## Effective electron mass and band gap of crystals of space group Cm

We used VASP with mBJ to calculate the effective electron mass and band gap of 10 crystals of space group Cm. The table shows the values. Structural relaxation had been done with r2SCAN before these calculations.

\begin{tabular}{lrr}
\hline
crystal & electron mass (mₑ) & band gap (eV) \\
\hline
LaAl2Bi5O12 & 0.86 & 3.58 \\
Sc3InO6 & 2.03 & 5.01 \\
Sc2GeSnO7 & 0.88 & 5.45 \\
LuAlGa2O6 & 0.44 & 4.43 \\
LaY2Sc3O9 & 1.43 & 4.53 \\
AlGa2As3 & 0.12 & 1.72 \\
Hf2GeSnO8 & 0.58 & 4.13 \\
Al2GaInO6 & 0.41 & 4.06 \\
Al5InN6 & 0.34 & 3.61 \\
Al3GaS6 & 0.56 & 2.68 \\
\hline
\end{tabular}

In general, a larger band gap goes with a larger effective electron mass, with some exceptions. LuAlGa2O6 and LaAl2Bi5O12 go against this tendency. The band gap of LuAlGa2O6 is larger (4.43 eV against 3.58 eV), yet its effective electron mass is smaller (0.44 mₑ against 0.86 mₑ). Sc3InO6 has the largest effective electron mass, at 2.03 mₑ, and AlGa2As3 the smallest, at 0.12 mₑ. The mean effective electron mass is 1.45 mₑ over the 3 crystals that contain scandium and 0.47 mₑ over the remaining ones.

These calculations do not show whether all of these crystals can be made. Some exist only on paper.